The table collects the calculated mean nearest-neighbour distance and surface energy of 9 films with (110) faces, obtained with MACE-MPA-0 as implemented in MACE 0.3.16.

```
crystal        crystal structure    film  mean nearest-neighbour distance (Å)  surface energy (J/m²)
MnFeCoPt(110)               P4mm   4.1 Å                               2.4541                   1.89
Fe2PdPt(110)                Pmmm   8.7 Å                               2.6391                   1.65
ThGa4Co(110)                Cmcm  11.9 Å                               2.5377                   1.23
MnNiSb(110)         half-Heusler   8.2 Å                               2.5113                   1.09
ZnCo2Sn(110)              P4/mmm   4.3 Å                               2.5282                   1.02
NbN(110)             zinc blende  10.1 Å                               2.0164                   0.89
CeCuBi(110)         half-Heusler   4.8 Å                               2.9241                   0.73
AuW(110)               CsCl type   9.0 Å                               2.7310                   0.50
Cu4SeO(110)                P-43m   9.9 Å                               1.9856                   0.23
```

The highest surface energy in the table is found for MnFeCoPt(110) (1.89 J/m²), and the lowest surface energy for Cu4SeO(110) (0.23 J/m²). For the crystals considered here, surface energy and mean nearest-neighbour distance vary largely independently of each other.